### Computed formation energy and lattice parameter a across crystals of the NiAs type

Using UPET and PET-OMat-S, we calculated the formation energy and lattice parameter a of 8 crystals of the NiAs type, and the table that follows lists them for each crystal.

| crystal | formation energy (eV/atom) | a (Å) |
|---|---|---|
| MgSe | -1.224 | 3.87 |
| BaPt | -0.740 | 5.14 |
| TiTe | -0.603 | 3.73 |
| HfTe | -0.556 | 3.66 |
| TaC | -0.296 | 3.13 |
| NiAs | -0.283 | 3.61 |
| NiS | -0.282 | 3.45 |
| GaN | 0.086 | 3.01 |

The lattice parameter a ranges from 3.01 Å for GaN up to 5.14 Å for BaPt. As a rule, though not without exceptions, the crystals whose formation energy is higher are those whose lattice parameter a is smaller. You can see an exception in BaPt and MgSe: BaPt has the higher formation energy of the two, -0.740 eV/atom compared with -1.224 eV/atom, and still its lattice parameter a (5.14 Å) is larger than that of MgSe (3.87 Å).